Distance to the site's neighbours and change in volume per atom, calculated with PBEsol in VASP 6.6.1, for 12 calcium-doped crystals that contain nitrogen. Values are below.

```
crystal	crystal structure	defect	mean distance to neighbours (Å)	change in volume (%)
Sc2InN3	I4/mmm	Ca-doped, cell of 30 atoms	2.3807	1.622
ScInN2	P4/mmm	Ca-doped, cell of 32 atoms	2.4023	1.291
YGaN2	P-4m2	Ca-doped, cell of 32 atoms	2.2827	-0.109
SrC2S2N2	C2/c	Ca-doped, cell of 28 atoms	2.4941	-2.529
Sc5GaN6	P4/mmm	Ca-doped, cell of 48 atoms	2.3330	1.112
LuSc3N4	R-3m	Ca-doped, cell of 32 atoms	2.3572	1.621
Y3Sc2InN6	P2/m	Ca-doped, cell of 24 atoms	2.4548	2.023
Y2ScInN4	R-3m	Ca-doped, cell of 32 atoms	2.4226	1.596
YSc2InN4	I-4m2	Ca-doped, cell of 32 atoms	2.3696	-0.228
Sc3In2N5	C2/m	Ca-doped, cell of 30 atoms	2.3685	1.546
Sc2AlN3	Immm	Ca-doped, cell of 30 atoms	2.3139	1.849
YSc5N6	P-3m1	Ca-doped, cell of 36 atoms	2.3777	1.500
```

Ca-doped Y3Sc2InN6 has the largest change in volume per atom in the table, 2.023 %. Ca-doped SrC2S2N2 has the smallest, −2.529 %. No clear link between distance to the site's neighbours and change in volume per atom in this table.